## Effective electron mass and effective hole mass of crystals that contain selenium

This entry covers 12 crystals that contain selenium. Their effective electron mass and effective hole mass were calculated with SCAN, using VASP. The geometries used here come from an earlier relaxation with PBEsol. The mean atomic mass needs no calculation. The formula fixes it.

| crystal | structure | electron mass (mₑ) | mean atomic mass (u) | hole mass (mₑ) |
|---|---|---|---|---|
| Pb4Se3S | I4/mmm | 0.15 | 137.22 | 0.1 |
| Pb4Se3S | Imma | 0.14 | 137.22 | 0.1 |
| Mn2BiSbSe4I2 | Cm | 0.38 | 101.03 | 0.7 |
| MgZn4Te2Se3 | R3m | 0.14 | 77.79 | 0.3 |
| ZnGa2Se4 | I-4 | 0.16 | 74.39 | 0.3 |
| GaInSeS | Pmn2_1 | 0.23 | 73.89 | 0.4 |
| Sn4TeSeS6 | R3m | 0.38 | 72.81 | 0.8 |
| Zn4TeSe2S | Pm | 0.15 | 72.39 | 0.3 |
| Al2GaInSe6 | R3 | 0.08 | 71.23 | 0.5 |
| MnCdSeS | Cm | 0.12 | 69.59 | 0.3 |
| KFeSe2 | C2/c | 2.62 | 63.22 | 1.0 |
| KAlSe2 | C2/c | 0.27 | 56.01 | 1.1 |

A higher mean atomic mass usually goes with a smaller effective hole mass here. This is a tendency, not a strict rule. Mn2BiSbSe4I2 has a higher mean atomic mass than Zn4TeSe2S, at 101.03 u against 72.39 u. Yet its effective hole mass is larger, at 0.7 mₑ against 0.3 mₑ.